Here are 8 point defects in crystals that contain silicon with their maximum atomic spin moment and maximum gap near the Fermi level. None of these numbers were measured. They come from LDA calculations run in VASP. The crystal structures were relaxed beforehand with a different method, PBE.

\begin{tabular}{lrrrr}
\hline
crystal & crystal structure & defect & max. spin moment of an atom (μB) & max. gap near the Fermi level (eV) \\
\hline
TiSiO4 & I-4 & Ti vacancy, cell of 23 atoms & 0.66 & 3.0 \\
TiSi2SnO8 & Immm & B-doped, cell of 36 atoms & 0.51 & 1.5 \\
Si3Ge3N8 & R3 & N vacancy (next to 1 Ge and 2 Si), cell of 27 atoms & 0.18 & 1.1 \\
Mg2SiGeN4 & Pc & C-doped, cell of 32 atoms & 0.31 & 2.5 \\
Si3N4 & I-43d & Si vacancy, cell of 27 atoms & 0.43 & 3.3 \\
Mg2SiGeO6 & R3 & In-doped, cell of 40 atoms & 0.07 & 3.6 \\
SiO2 & P4\_12\_12 & B-doped, cell of 24 atoms & 0.19 & 5.2 \\
SiC & wurtzite & C vacancy, cell of 35 atoms & 0.02 & 1.4 \\
\hline
\end{tabular}

In this set, the maximum atomic spin moment does not track the maximum gap near the Fermi level. The two seem unrelated. The maximum atomic spin moment ranges from 0.02 μB for the C vacancy in SiC up to 0.66 μB for the Ti vacancy in TiSiO4.